The table collects SevenNet-l3i5+D3(BJ) results from SevenNet for the interlayer binding energy and layer spacing of 7 sheets that contain sulfur.

```
crystal                          form  binding energy of the two layers (J/m²)  layer spacing (Å)
Al2SeS            parallel, Se over S                                   0.1458               8.53
InS      turned 180°, S over a hollow                                   0.2521               8.24
Ga2SeS        turned 180°, Se over Ga                                   0.2920               7.83
SnS2               parallel, S over S                                   0.2098               6.54
WS2             turned 180°, S over S                                   0.4051               6.48
MoSeS             parallel, S over Mo                                   0.5116               6.10
GeSeS            parallel, Se over Ge                                   0.3144               5.92
```

With 0.5116 J/m², MoSeS tops the table in interlayer binding energy, and Al2SeS comes last with 0.1458 J/m². The interlayer binding energy mostly decreases as the layer spacing increases: a larger layer spacing usually comes with a lower interlayer binding energy. The tendency does not hold for InS and SnS2. With a layer spacing of 8.24 Å, InS exceeds SnS2 (6.54 Å) in this respect, but its interlayer binding energy of 0.2521 J/m² is higher than that of SnS2, which is 0.2098 J/m². Close agreement in layer spacing, 6.54 Å for SnS2 and 6.48 Å for WS2, comes with a clear difference in interlayer binding energy, 0.2098 J/m² and 0.4051 J/m².